A comparison of distance to the site's neighbours, maximum gap near the Fermi level and change in volume per atom in point defects in crystals that contain sulfur

This section looks at 14 point defects in crystals that contain sulfur. For each of them, the distance to the site's neighbours, maximum gap near the Fermi level and change in volume per atom were calculated with vdW-DF-cx, using SIESTA 5.4.2.

| crystal | crystal structure | defect | mean distance to neighbours (Å) | max. gap near the Fermi level (eV) | change in volume (%) |
|---|---|---|---|---|---|
| GaInS2 | P-6m2 | 25% Cd | 2.56 | 0.633 | -1.2 |
| Al3GaS6 | R3 | 16.7% P | 2.53 | 1.052 | 2.1 |
| Zn2SeS | P3m1 | 5.56% Al | 2.37 | 1.283 | 1.6 |
| Mg4TeSeS2 | P3m1 | 12.5% As, −2% biaxial strain in the (0001) plane | 2.55 | 1.710 | 0.7 |
| HfS2 | CdI2 type | P-doped, cell of 27 atoms | 2.56 | 0.425 | -1.5 |
| In2SeS | R3m | As-doped, cell of 28 atoms | 2.64 | 0.209 | 0.5 |
| Li3NbS4 | P-43m | 8.33% Ga | 2.63 | 1.589 | 3.2 |
| CdS | wurtzite | Br-doped, cell of 36 atoms | 2.84 | 1.199 | 2.4 |
| Al4Se3S | R3m | Ga-doped, cell of 32 atoms | 2.51 | 1.137 | -0.1 |
| Zn4CdSe2S3 | R3m | As-doped, cell of 30 atoms | 2.40 | 1.061 | -0.3 |
| ZnCd3S4 | P-43m | Al-doped, cell of 32 atoms | 2.32 | 1.338 | 1.3 |
| HfSeS | P3m1 | 11.1% Ga, +1% biaxial strain in the (0001) plane | 2.60 | 0.396 | -0.7 |
| GeS2 | P4_2/nmc | Se-doped, cell of 24 atoms | 2.48 | 0.916 | 1.6 |
| ScZrAgS4 | Imma | O-doped, cell of 28 atoms | 2.21 | 0.518 | -2.9 |

Among these crystals, the distance to the site's neighbours is largest for Br-doped CdS (2.84 Å) and smallest for O-doped ScZrAgS4 (2.21 Å). The distance to the site's neighbours and the change in volume per atom do not seem to be related in any clear way for these crystals. If the table is split, the 3 crystals that contain zinc give a mean distance to the site's neighbours of 2.36 Å, and the remaining crystals give 2.56 Å.